# Calculated change in volume per atom and distance to the site's neighbours for point defects in crystals that contain selenium

Each row is one of 15 point defects in crystals that contain selenium, with its calculated change in volume per atom and distance to the site's neighbours. The method was SevenNet-l3i5+D3(BJ), and the program was SevenNet.

```
crystal,crystal structure,defect,change in volume (%),mean distance to neighbours (Å)
CdPSe3,R-3,25% S,0.1,2.2704
MgSe,wurtzite,2.78% S,-0.4,2.4601
Cd3SeS2,P3m1,"Mn-doped, cell of 36 atoms",-0.9,2.5160
In2SeS,P-6m2,"25% Si, +0.8% biaxial strain in the (0001) plane",-2.9,2.5264
Ga2TeSe,P6_3mc,"Sb-doped, cell of 32 atoms",0.5,2.6009
WMoTeSe3,P3m1,"Br-doped, cell of 24 atoms",0.6,2.6044
Zr2Sn2SeS7,P3m1,"In-doped, cell of 36 atoms",-0.8,2.6200
Mg6SeS5,P3m1,"Sb-doped, cell of 48 atoms",0.9,2.6495
GaCuSe2,I-42d,10% Tl,1.6,2.6740
Al2Ga2Se3S,P3m1,"Bi-doped, cell of 48 atoms",0.8,2.7050
HgSe,P3_221,"Te-doped, cell of 24 atoms",1.3,2.7087
SnSeS,P3m1,16.7% As,-2.1,2.7163
ZrHf3Se5S3,P3m1,"Bi-doped, cell of 36 atoms",1.5,2.7820
ZrSn3Se8,P-3m1,6.25% I,3.5,3.0402
Sn2SeS3,R-3m,"Bi-doped, cell of 24 atoms",1.8,3.0534
```

Sort the rows by change in volume per atom, and the distance to the site's neighbours mostly rises along with it. Compare Br-doped WMoTeSe3 with SnSeS with 16.7% As. The change in volume per atom is 0.6 % for Br-doped WMoTeSe3 and −2.1 % for SnSeS with 16.7% As. The distance to the site's neighbours is 2.6044 Å and 2.7163 Å. So Br-doped WMoTeSe3 has the larger change in volume per atom and yet the smaller distance to the site's neighbours. The change in volume per atom of ZrSn3Se8 with 6.25% I is the largest here, at 3.5 %. That of In2SeS with 25% Si is the smallest, at −2.9 %.